Below are 11 bromine-doped crystals that contain sulfur with their maximum gap near the Fermi level and distance to the site's neighbours, as calculated using VASP with r2SCAN.

```
crystal	crystal structure	defect	max. gap near the Fermi level (eV)	mean distance to neighbours (Å)
Cd2HgTe2S	P3m1	Br-doped, cell of 24 atoms	0.38	3.00
WS2	–	Br-doped, sheet, cell of 36 atoms	1.68	2.65
TiSn3Se4S4	Cm	Br-doped, cell of 24 atoms	0.46	2.88
Li8TeS3	Pm-3m	Br-doped, cell of 48 atoms	2.93	2.73
Sn4Se5S3	Cm	Br-doped, cell of 24 atoms	0.66	2.90
CdS2	Pa-3	Br-doped, cell of 24 atoms	0.70	2.78
Zn3TeSeS	P3m1	Br-doped, cell of 36 atoms	0.86	2.70
Cu3TeS3Cl	R3m	Br-doped, cell of 32 atoms	1.05	2.57
Pb4TeSe2S	Pmmm	Br-doped, cell of 32 atoms	0.43	3.23
Pt2SnS6	–	Br-doped, sheet, cell of 27 atoms	0.97	2.90
Zn6SeS5	P3m1	Br-doped, cell of 48 atoms	2.04	2.66
```

Crystals with a larger maximum gap near the Fermi level mostly have a smaller distance to the site's neighbours, though not in every case. Compare Br-doped Li8TeS3 with Br-doped Cu3TeS3Cl. The maximum gap near the Fermi level of Br-doped Li8TeS3 is larger (2.93 eV against 1.05 eV), yet its distance to the site's neighbours (2.73 Å) is larger than that of Br-doped Cu3TeS3Cl (2.57 Å). The largest distance to the site's neighbours in the table belongs to Br-doped Pb4TeSe2S (3.23 Å), the smallest to Br-doped Cu3TeS3Cl (2.57 Å).